The table lists 12 crystals of two elements with their mean nearest-neighbour distance, net spin moment per atom and density. All values were calculated with PBEsol in the unnamed code.

```
crystal	structure	mean nearest-neighbour distance (Å)	net moment per atom (μB)	density (g/cm³)
TiIn2	P4/mmm	2.867	0.160	6.5
PaBr4	I4_1/amd	2.810	0.200	6.0
PaS2	fluorite	2.773	0.326	7.5
MnCu2	Immm	2.525	1.223	8.4
MnAs	NiAs type	2.456	1.216	7.3
CoCu3	C2/c	2.455	0.362	9.3
Co4Ru	C2/m	2.438	0.992	10.2
Fe3P	I-4	2.230	1.300	7.7
Fe3S4	F-43m	2.101	0.428	5.0
Fe4O5	Cmcm	1.946	1.555	6.0
Mn3O4	I4_1/amd	1.942	1.837	4.9
CrF3	R-3c	1.906	0.750	3.9
```

TiIn2 has the largest mean nearest-neighbour distance in the table, 2.867 Å. CrF3 has the smallest, 1.906 Å. As a rule, the net spin moment per atom is smaller where the mean nearest-neighbour distance is larger. The rule does not always hold. Among the departures from this tendency is MnCu2. Its mean nearest-neighbour distance of 2.525 Å exceeds the 2.101 Å of Fe3S4, whereas its net spin moment per atom (1.223 μB) is larger than the 0.428 μB found for Fe3S4. The mean nearest-neighbour distance is almost equal for Mn3O4 (1.942 Å) and CrF3 (1.906 Å). The net spin moment per atom is not: 1.837 μB for Mn3O4, 0.750 μB for CrF3.